## Calculated volume per atom, lattice parameter c and band gap for crystals of space group R-3m

Below you'll find volume per atom, lattice parameter c and band gap for 7 crystals of space group R-3m. These are calculated values. I used VASP with r2SCAN0.

```
crystal     volume per atom (Å³)  c (Å)  band gap (eV)
GaInN2                     10.76  15.34          2.965
Mg2GaIn3O8                 11.96  15.01          4.867
KScS2                      22.90  21.77          3.787
YGaN2                      11.75  15.33          3.592
ScInS2                     22.73  22.41          1.588
Mg2Al3GaO8                  9.47  14.13          7.782
NaScS2                     19.95  19.67          3.705
```

Mg2Al3GaO8 has the smallest lattice parameter c here, 14.13 Å. At the other end is ScInS2, with 22.41 Å. Lattice parameter c and volume per atom tend to go together. Where the lattice parameter c is larger, the volume per atom is usually larger too.

Mg2GaIn3O8 and GaInN2 are a counterexample. With 15.34 Å against 15.01 Å, GaInN2 has the larger lattice parameter c. But its volume per atom is smaller: 10.76 Å³, against 11.96 Å³ for Mg2GaIn3O8. I split the table. The 3 crystals that contain sulfur average 21.28 Å in lattice parameter c. The remaining ones average 14.95 Å.